Density, elastic constant C33, Young's modulus and volume per atom of crystals that contain ruthenium: Calculated Values

Calculated with MACE-MPA-0 in MACE 0.3.16, the density, elastic constant C33, Young's modulus and volume per atom of 15 crystals that contain ruthenium are collected in the table below.

| crystal | structure | density (g/cm³) | C33 (GPa) | Young's modulus (GPa) | volume per atom (Å³) |
|---|---|---|---|---|---|
| Ti2Al5Ru | P4/mmm | 4.5 | 190.38 | 142 | 15.4 |
| Al4CuRu | P4/mmm | 4.5 | 290.56 | 163 | 16.6 |
| CoPdRu2Si8 | R3m | 5.5 | 193.22 | 32 | 14.9 |
| Ti7Al4Ru3 | P4mm | 5.7 | 130.96 | 144 | 15.7 |
| Al3CuRu | I4mm | 6.0 | 293.56 | 193 | 13.6 |
| CoPtRu2Si8 | P4mm | 6.4 | 216.23 | 91 | 14.8 |
| Al3NiCuRu | P3m1 | 6.5 | 307.63 | 157 | 12.9 |
| TiAl2Ru3 | P4/mmm | 8.1 | 401.54 | 296 | 13.9 |
| Al5Ni2IrRu2 | P4mm | 8.3 | 329.64 | 266 | 13.0 |
| Al5NiPt2Ru2 | P4mm | 9.5 | 243.67 | 180 | 13.7 |
| Co3Ni3Ru2 | P4mm | 9.8 | 329.23 | 277 | 11.7 |
| Co3Rh2Ru | P3m1 | 10.5 | 396.10 | 301 | 12.7 |
| CuRu | P4/mmm | 10.5 | 228.27 | 165 | 13.0 |
| CuPtRuMo9 | P4mm | 11.1 | 242.32 | 95 | 15.3 |
| TiTa2Ru3 | P4/mmm | 12.8 | 265.63 | 179 | 15.5 |

At 401.54 GPa, the elastic constant C33 of TiAl2Ru3 is the highest in the set, and at 130.96 GPa, that of Ti7Al4Ru3 is the lowest. Crystals with a higher elastic constant C33 mostly have a higher Young's modulus as well. Compare Al3NiCuRu with Al5NiPt2Ru2: the elastic constant C33 is 307.63 GPa against 243.67 GPa, while the Young's modulus is 157 GPa against 180 GPa, so Al3NiCuRu has the lower Young's modulus despite the higher elastic constant C33.